### Calculated formation energy, mean nearest-neighbour distance and minimum direct gap for crystals of space group R3m that contain chlorine

All values of formation energy, mean nearest-neighbour distance and minimum direct gap in this table come from PBE calculations performed with VASP 6.6.1 on 11 crystals of space group R3m that contain chlorine.

```
crystal	formation energy (eV/atom)	mean nearest-neighbour distance (Å)	minimum direct gap (eV)
CsNaICl	-1.650	3.2471	3.5
BaYbPCl	-1.664	3.0002	1.4
NaLiICl	-1.536	2.8540	3.3
NaLiBrCl	-1.714	2.7433	4.5
CsKPtBr3Cl3	-1.190	2.6840	1.7
CsTlPtBr3Cl3	-0.986	2.6684	1.6
SrCaNCl	-1.493	2.6470	2.1
BaHfNCl	-1.229	2.5311	0.2
LiYNCl	-1.573	2.4212	3.5
Cu3Ag2BrCl4	-0.401	2.4154	0.2
Cu3TeS3Cl	-0.226	2.3321	1.0
```

Crystals with a larger minimum direct gap tend to have a lower formation energy. An exception is NaLiICl: its minimum direct gap (3.3 eV) is larger than that of BaYbPCl (1.4 eV), yet its formation energy, -1.536 eV/atom, is higher than that of BaYbPCl (-1.664 eV/atom). CsTlPtBr3Cl3 and BaHfNCl provide a further exception: with 1.6 eV, the minimum direct gap of CsTlPtBr3Cl3 is larger than the 0.2 eV of BaHfNCl, while the formation energy of CsTlPtBr3Cl3, at -0.986 eV/atom, is higher than that of BaHfNCl (-1.229 eV/atom). Averaged over the 3 entries that contain sodium, the minimum direct gap is 3.8 eV, whereas the remaining crystals average 1.5 eV.

Whether each of these crystals can actually be made is not shown by such calculations. Some are known only on paper.